The table lists maximum atomic spin moment and gap between filled and empty levels for 8 point defects in crystals that contain sulfur, all computed with PBE+D3(BJ) in SIESTA 5.4.2.

<table>
<tr><th>crystal</th><th>crystal structure</th><th>defect</th><th>max. spin moment of an atom (μB)</th><th>gap between filled and empty levels (eV)</th></tr>
<tr><td>GaInS2</td><td>P6_3mc</td><td>In vacancy, +1.5% biaxial strain in the (0001) plane, cell of 31 atoms</td><td>0.227</td><td>0.00</td></tr>
<tr><td>ZnSnS2</td><td>–</td><td>11.1% In, sheet</td><td>0.279</td><td>0.11</td></tr>
<tr><td>BiSBr</td><td>Pnma</td><td>Sn-doped, cell of 24 atoms</td><td>0.299</td><td>0.12</td></tr>
<tr><td>Al2SeS</td><td>P-6m2</td><td>P-doped, cell of 32 atoms</td><td>0.313</td><td>0.00</td></tr>
<tr><td>Sb2SeSI2</td><td>Pmn2_1</td><td>Si-doped, cell of 24 atoms</td><td>0.419</td><td>0.50</td></tr>
<tr><td>CsHSO4</td><td>P2_1/c</td><td>N-doped, cell of 28 atoms</td><td>0.682</td><td>1.02</td></tr>
<tr><td>SnS2</td><td>P6_3mc</td><td>N-doped, cell of 24 atoms</td><td>0.792</td><td>0.26</td></tr>
<tr><td>HgS</td><td>P3_221</td><td>N-doped, cell of 24 atoms</td><td>0.831</td><td>0.61</td></tr>
</table>

A larger maximum atomic spin moment usually goes with a larger gap between filled and empty levels. P-doped Al2SeS and ZnSnS2 with 11.1% In go against this: P-doped Al2SeS has the larger maximum atomic spin moment (0.313 μB vs 0.279 μB), yet its gap between filled and empty levels is smaller (0.00 eV vs 0.11 eV).